**Calculated values of Poisson's ratio and transverse speed of sound across crystals that contain oxygen**

The table that follows reports the Poisson's ratio and transverse speed of sound of 14 crystals that contain oxygen, each calculated with SevenNet-l3i5 in SevenNet 0.13.0.

| crystal | Poisson's ratio | transverse speed of sound (km/s) |
|---|---|---|
| Tl3As5O9 (P31m) | 0.2402 | 0.716 |
| Ba3Zr2HfO9 (P4/mmm) | 0.2487 | 3.705 |
| Bi4PIO4 (C2/m) | 0.2748 | 1.701 |
| Sr2HfPbO6 (Fm-3m) | 0.2847 | 3.014 |
| ZrO2 (Pca2_1) | 0.2984 | 3.939 |
| ZrHf3O8 (P2_1) | 0.3078 | 3.271 |
| ThSeO (P4/nmm) | 0.3174 | 2.246 |
| PbBiO3 (cubic perovskite) | 0.3287 | 2.150 |
| MgCd3O4 (Pm-3m) | 0.3297 | 2.703 |
| Na2LiRh3O6 (C2/m) | 0.3371 | 2.868 |
| ZnSiO3 (C2/m) | 0.3407 | 3.562 |
| MgZnCdO3 (Cm) | 0.3695 | 2.515 |
| HfTi2NbO8 (Cm) | 0.3819 | 2.867 |
| Zr2N2O (I4/mmm) | 0.3956 | 2.786 |

The Poisson's ratio ranges from 0.2402 for Tl3As5O9 up to 0.3956 for Zr2N2O. The data give no clear sign that the Poisson's ratio depends on the transverse speed of sound in this set.